**Progress table: formation energy, volume per atom and density of crystals of four elements**

I have now computed formation energy, volume per atom and density for 8 crystals of four elements with PBE, running CP2K, and the results are collected in the following table. The mean atomic mass in the table is not a calculated result. It follows directly from the formula of each crystal.

<table>
<tr><th>crystal</th><th>structure</th><th>formation energy (eV/atom)</th><th>volume per atom (Å³)</th><th>mean atomic mass (u)</th><th>density (g/cm³)</th></tr>
<tr><td>Zr2HfTiN4</td><td>P2/m</td><td>−1.8206</td><td>11.392</td><td>58</td><td>8.5</td></tr>
<tr><td>Ta3NbAs4P4</td><td>Cm</td><td>−0.5892</td><td>17.250</td><td>88</td><td>8.5</td></tr>
<tr><td>LiZr2PO6</td><td>P4/mmm</td><td>−1.9112</td><td>13.848</td><td>32</td><td>3.8</td></tr>
<tr><td>ZrHfNbN3</td><td>Imm2</td><td>−1.5917</td><td>11.577</td><td>67</td><td>9.7</td></tr>
<tr><td>GaIn2As2P</td><td>I-4m2</td><td>−0.2710</td><td>26.747</td><td>80</td><td>5.0</td></tr>
<tr><td>NaTi2BiO6</td><td>R3</td><td>−2.4106</td><td>12.209</td><td>42</td><td>5.8</td></tr>
<tr><td>ScInGeTe4</td><td>Cmme</td><td>−0.4570</td><td>30.864</td><td>106</td><td>5.7</td></tr>
<tr><td>Ti2NbVSi8</td><td>Amm2</td><td>−0.4310</td><td>14.300</td><td>39</td><td>4.5</td></tr>
</table>

- Among these results, NaTi2BiO6 has the lowest formation energy (−2.4106 eV/atom) and GaIn2As2P the highest formation energy (−0.2710 eV/atom).
- Broadly, a crystal with a larger volume per atom also has a higher formation energy in these results.
- The trend does not hold for LiZr2PO6 and ZrHfNbN3. Although the volume per atom of LiZr2PO6 is larger (13.848 Å³ compared with 11.577 Å³), its formation energy of −1.9112 eV/atom is lower than the −1.5917 eV/atom of ZrHfNbN3.
- I split the table: the mean formation energy is −1.7745 eV/atom for the 3 crystals that contain zirconium and −0.8318 eV/atom for the remaining ones.

Calculations of this kind do not show whether all of these crystals can be made, and some of them exist only on paper.